## Point defects in crystals that contain oxygen: calculated gap between filled and empty levels and maximum atomic spin moment

Calculations with LDA in VASP supply the gap between filled and empty levels and maximum atomic spin moment of the 13 point defects in crystals that contain oxygen gathered in the following table. All structures had first been relaxed with HSE06.

```
crystal  crystal structure                      defect  gap between filled and empty levels (eV)  max. spin moment of an atom (μB)
CaSnO3                 R-3   P-doped, cell of 40 atoms                                      0.42                             0.328
HfO2                P2_1/c  As-doped, cell of 24 atoms                                      0.27                             0.309
TiBi2O5             Cmc2_1   P-doped, cell of 32 atoms                                      0.25                             0.310
Ca2PtO4               Pbam   N-doped, cell of 28 atoms                                      0.14                             0.358
ZrSiO4            I4_1/amd   B-doped, cell of 48 atoms                                      0.12                             0.172
LuVO4             I4_1/amd                     12.5% P                                      0.08                             0.299
Si2N2O              Cmc2_1  Co-doped, cell of 40 atoms                                      0.06                             2.865
NbAlO4                C2/m  Sn-doped, cell of 36 atoms                                      0.05                             0.560
Nb2O5                 C2/c   H-doped, cell of 28 atoms                                      0.00                             0.441
TiO2              I4_1/amd   Y-doped, cell of 54 atoms                                      0.00                             0.150
AlWO4                 C2/m   B-doped, cell of 36 atoms                                      0.00                             0.618
BaTiO3                Amm2  As-doped, cell of 40 atoms                                      0.00                             0.324
SnO2              P4_2/mnm  As-doped, cell of 24 atoms                                      0.00                             0.333
```

Within this set, knowing the gap between filled and empty levels gives no clear indication of the maximum atomic spin moment.